UPET 0.3.1 was used to compute the Debye temperature and volume per atom of 9 crystals of space group Cc with PET-OMat-S. The table collects the results. Calculations like these cannot tell whether every one of these crystals can actually be made. Some exist only on paper.

| crystal | elastic Debye temperature (K) | volume per atom (Å³) |
|---|---|---|
| NbVO5 | 506.53 | 11.8 |
| WSnO5 | 398.21 | 12.6 |
| GaCuSeS | 305.50 | 20.8 |
| AlInBSb3 | 260.89 | 27.6 |
| LiPSe2 | 235.09 | 22.0 |
| Na3BSe2S | 215.16 | 23.6 |
| CdAgAsS3 | 199.79 | 23.6 |
| CdAg2SnTe3S | 159.05 | 32.2 |
| InAuSn3 | 130.56 | 26.1 |

Crystals with a larger volume per atom mostly have a lower Debye temperature. The rule is not strict, though. The tendency does not hold for AlInBSb3 and CdAgAsS3. With 27.6 Å³ against 23.6 Å³, AlInBSb3 has the larger volume per atom, but with 260.89 K against 199.79 K, its Debye temperature is higher. At the top for Debye temperature stands NbVO5, with 506.53 K. At the bottom stands InAuSn3, with 130.56 K.